## Results for crystals that contain molybdenum: product of resistivity and mean free path, Fermi velocity, density and basal-plane phonon-limited resistivity at 300 K

The table lists product of resistivity and mean free path, Fermi velocity, density and basal-plane phonon-limited resistivity at 300 K for 17 crystals that contain molybdenum, calculated with PBEsol in the unnamed code.

| crystal | structure | resistivity × mean free path (×10⁻¹⁶ Ω m²) | mean Fermi velocity (×10⁵ m/s) | density (g/cm³) | basal-plane phonon-limited resistivity at 300 K (μΩ cm) |
|---|---|---|---|---|---|
| V3Mo | P4/mmm | 4.3 | 3.800 | 7.652 | 19 |
| TiTaMo2 | P4mm | 6.1 | 4.527 | 10.950 | 14 |
| NbVMo2 | P4/mmm | 6.1 | 6.837 | 9.173 | 5 |
| TaNbMo | I4mm | 6.5 | 5.282 | 12.240 | 8 |
| Ta2Mo | I4/mmm | 6.5 | 5.074 | 15.129 | 9 |
| VMoC2 | P-3m1 | 7.3 | 3.154 | 7.321 | 34 |
| Rh2WMo | P4/mmm | 7.5 | 7.157 | 14.048 | 7 |
| NbAlMo2 | P4/mmm | 9.7 | 3.614 | 8.203 | 80 |
| Pd3Mo | I4/mmm | 9.7 | 3.757 | 11.882 | 12 |
| CoCu2Mo | P4mm | 9.9 | 3.168 | 9.724 | 18 |
| WMoB | P3m1 | 10.2 | 5.779 | 12.683 | 14 |
| TiAlMo2 | P4/mmm | 10.2 | 3.891 | 7.209 | 46 |
| MoP | WC type | 10.9 | 6.318 | 7.458 | 11 |
| Mo2AlC | P-6m2 | 11.2 | 3.606 | 7.444 | 19 |
| Ti2GaMo | P4/mmm | 11.8 | 3.662 | 7.073 | 21 |
| NbMoSiC | P3m1 | 11.8 | 2.748 | 7.339 | 86 |
| Al2Mo | P4/mmm | 15.4 | 4.284 | 4.437 | 19 |

Sorting by basal-plane phonon-limited resistivity at 300 K roughly reverses the order by Fermi velocity: the higher the basal-plane phonon-limited resistivity at 300 K, the lower the Fermi velocity, on the whole. Compare TiAlMo2 with CoCu2Mo: the basal-plane phonon-limited resistivity at 300 K of TiAlMo2 is higher at 46 μΩ cm (against 18 μΩ cm), but its Fermi velocity of 3.891 ×10⁵ m/s is higher than the 3.168 ×10⁵ m/s of CoCu2Mo. Of all entries, NbMoSiC shows the lowest Fermi velocity, 2.748 ×10⁵ m/s, and Rh2WMo the highest Fermi velocity, 7.157 ×10⁵ m/s.